We calculated the formation energy, bulk modulus and density for 15 crystals of space group P3m1 that contain arsenic and collected the results in the table below. The method was PBE, and the program was the unnamed code. Note for beginners: the mean atomic mass was obtained from the chemical formula alone, not from the calculations.

```
crystal     formation energy (eV/atom)  bulk modulus (GPa)  mean atomic mass (u)  density (g/cm³)
GaInAs2N4                        0.464               108.7                    49             5.69
GaB2Sb2As                        0.336                70.2                    68             5.62
GaBSbAs                          0.224                68.9                    69             5.42
In4SbAs3                        −0.184                44.4                   101             5.35
Ga2InSbAs2                      −0.222                49.7                    88             5.23
GaInBAs3                         0.066                64.6                    70             5.23
In3As2P                         −0.231                51.8                    88             5.09
Ga2InAs2P                       −0.292                58.9                    73             4.88
AlGa2Sb2As                      −0.218                50.3                    81             4.82
Ga3As2P                         −0.364                66.1                    65             4.75
AlGaInAs3                       −0.335                57.1                    73             4.73
AlInSbAs                        −0.220                48.5                    85             4.72
Ga3AsP2                         −0.397                71.1                    58             4.40
Al2SbAs                         −0.287                56.0                    63             3.89
Al3As2P                         −0.531                72.0                    44             3.21
```

Next we compared the density with the formation energy. Crystals with a higher density mostly had a higher formation energy as well, though not in every case. Not all crystals followed this. Compared with AlInSbAs, Ga2InAs2P had a higher density, 4.88 g/cm³ against 4.72 g/cm³, and still a lower formation energy, −0.292 eV/atom against −0.220 eV/atom.